The density of states near the Fermi level and density of 7 crystals that contain strontium were calculated with VASP at the RPBE level and are collected in the table. The densities here may be slightly low, since RPBE usually gives volumes slightly larger than measured.

```
crystal    structure  DOS within 0.2 eV of the Fermi level (states/eV per atom)  density (g/cm³)
SrFeCO2       P4/mmm                                                        0.3            5.013
Sr2CuWO6       Fm-3m                                                        0.4            6.501
SrB2          P6/mmm                                                        0.5            4.210
Sr2CuWS6       Fm-3m                                                        0.5            4.542
SrSi2         P6/mmm                                                        0.6            3.341
Sr2CuWSe6      Fm-3m                                                        0.7            5.690
SrNi2As2      I4/mmm                                                        0.7            6.171
```

Sr2CuWO6 has the highest density in the table (6.501 g/cm³), and SrSi2 the lowest density (3.341 g/cm³). We see no obvious link between density and density of states near the Fermi level in this set. In Sr2CuWO6 6.501 g/cm³, Sr2CuWS6 4.542 g/cm³, Sr2CuWSe6 5.690 g/cm³, where one element moves down its group, the density shows no steady trend.